## Table of density and lattice parameter a for crystals of the Cu3Au type

Below are calculated values of density and lattice parameter a for 9 crystals of the Cu3Au type. The calculations used PBE in VASP. The column of mean atomic mass comes from the formula, not from the calculations.

| crystal | density (g/cm³) | a (Å) | mean atomic mass (u) |
|---|---|---|---|
| Be3B | 2.2 | 3.0692 | 9 |
| LuH3 | 8.8 | 3.2266 | 44 |
| Ru3As | 11.0 | 3.8459 | 95 |
| TiPd3 | 10.1 | 3.9253 | 92 |
| Zn3P | 6.0 | 3.9669 | 57 |
| Cu3I | 7.8 | 4.0679 | 79 |
| CoSn3 | 7.8 | 4.4620 | 104 |
| RhTe3 | 8.4 | 4.5851 | 121 |
| CsBi3 | 8.7 | 5.2465 | 190 |

Sorting by lattice parameter a roughly sorts by mean atomic mass in the same direction. The match is not exact. Zn3P and Ru3As do not fit the tendency. The lattice parameter a is 3.9669 Å for Zn3P and 3.8459 Å for Ru3As. The mean atomic mass is 57 u for Zn3P and 95 u for Ru3As, so the mean atomic mass of Zn3P is lower. Of all entries, CsBi3 shows the largest lattice parameter a (5.2465 Å). The smallest lattice parameter a belongs to Be3B (3.0692 Å).

With PBE, calculated volumes are usually a little above measured ones. This makes the densities a little too low.